This data set holds 9 crystals of space group P6_3mc with their volume per atom and maximum zone-centre phonon frequency without LO shift, all calculated with PBE using VASP.

| crystal | volume per atom (Å³) | max. phonon at Γ, no LO shift (cm⁻¹) |
|---|---|---|
| SiC3 | 8.2 | 1121 |
| CdHClO | 16.1 | 3646 |
| SnC | 16.4 | 626 |
| Ge3C | 17.9 | 599 |
| SiGe3 | 22.8 | 379 |
| HgS | 27.0 | 265 |
| ZnHgSe2 | 27.1 | 214 |
| CdPbSeS | 29.7 | 209 |
| SiSn3 | 32.2 | 314 |

In most pairs of crystals, the one with the larger volume per atom had the lower maximum zone-centre phonon frequency without LO shift. Not every pair followed it. SiSn3 had a larger volume per atom than ZnHgSe2 (32.2 Å³ against 27.1 Å³), but a maximum zone-centre phonon frequency without LO shift of 314 cm⁻¹, which was higher than the 214 cm⁻¹ of ZnHgSe2.

At the two ends of the range of volume per atom stood SiSn3 with 32.2 Å³ and SiC3 with 8.2 Å³. Although CdHClO and SnC were close in volume per atom, at 16.1 Å³ and 16.4 Å³, their maximum zone-centre phonon frequencies without LO shift of 3646 cm⁻¹ and 626 cm⁻¹ were clearly apart. The mean volume per atom was 14.2 Å³ for the 3 crystals that contain carbon and 25.8 Å³ for the rest.